**Films with (001) faces that contain nickel: calculated density of states near the Fermi level and work function**

We calculated the density of states near the Fermi level and work function for 10 films with (001) faces that contain nickel and collected the results in the table below. The method was PBE, and the program was Quantum ESPRESSO. The structures used here came from an earlier relaxation with PBEsol.

| crystal | crystal structure | film | DOS within 0.2 eV of the Fermi level (states/eV per atom) | work function (eV) |
|---|---|---|---|---|
| BaNi2As2(001) | C2/m | 11.7 Å | 0.7 | 4.16 |
| Ni3Se4(001) | C2/m | 5.3 Å | 0.8 | 5.12 |
| NaNiSe2(001) | C2/c | 4.9 Å | 0.7 | 4.88 |
| Ni3PdSi4(001) | – | 11 Å, Pd at the surface | 0.3 | 4.51 |
| NiRuGe2(001) | P2_1/m | 18.9 Å | 0.4 | 4.46 |
| Ti3Ni2Si10(001) | – | 11 Å, Ni at the surface | 0.4 | 4.36 |
| VNi2(001) | Immm | 3.8 Å | 2.0 | 4.97 |
| NiS(001) | rock salt | 14.0 Å | 0.8 | 5.18 |
| NiSi(001) | Pnma | 13.8 Å | 0.4 | 4.43 |
| Ni(001) | fcc | 10.4 Å | 1.6 | 4.94 |

Looking down the work function column, we found the largest value for NiS(001) (5.18 eV) and the smallest for BaNi2As2(001) (4.16 eV). As a rule, a higher density of states near the Fermi level went along with a larger work function in this table. The rule was a tendency, and it had exceptions.

Not all crystals followed this. Compared with Ni3PdSi4(001), BaNi2As2(001) had a higher density of states near the Fermi level, 0.7 states/eV per atom against 0.3 states/eV per atom, and still a smaller work function, 4.16 eV against 4.51 eV. It was also useful to average by group. For the 3 crystals that contain silicon, the mean work function came to 4.43 eV, compared with 4.82 eV for the remaining crystals.